Volume per atom, formation energy and density, calculated with MACE-MPA-0 in MACE, for 7 crystals that contain indium. Values are below. The mean atomic mass column comes from the formula, not from the calculations.

```
crystal,structure,volume per atom (Å³),formation energy (eV/atom),density (g/cm³),mean atomic mass (u)
AlInP2,Cm,23.558,-0.411,3.6,50.9
Al3InAs3N,Cm,21.386,-0.310,4.2,54.3
Sc4AlInN6,Cmmm,11.333,-1.372,5.0,33.8
InSbO4,P-4m2,11.623,-1.458,7.2,50.1
AlGaIn2As3N,Pm,22.536,-0.267,5.2,70.6
Sc2GaInO6,P-6m2,12.411,-2.687,5.0,37.0
YSc3In2P2N4,C2/m,15.086,-0.906,5.2,47.6
```

For formation energy, AlGaIn2As3N is at the top with −0.267 eV/atom and Sc2GaInO6 at the bottom with −2.687 eV/atom. Sorting by mean atomic mass roughly sorts by formation energy too. A higher mean atomic mass mostly goes with a higher formation energy. Compare InSbO4 and Sc4AlInN6. InSbO4 has the higher mean atomic mass, 50.1 u against 33.8 u. But its formation energy is lower, −1.458 eV/atom against −1.372 eV/atom. 4 crystals contain aluminium. Their mean formation energy is −0.590 eV/atom. The others average −1.684 eV/atom.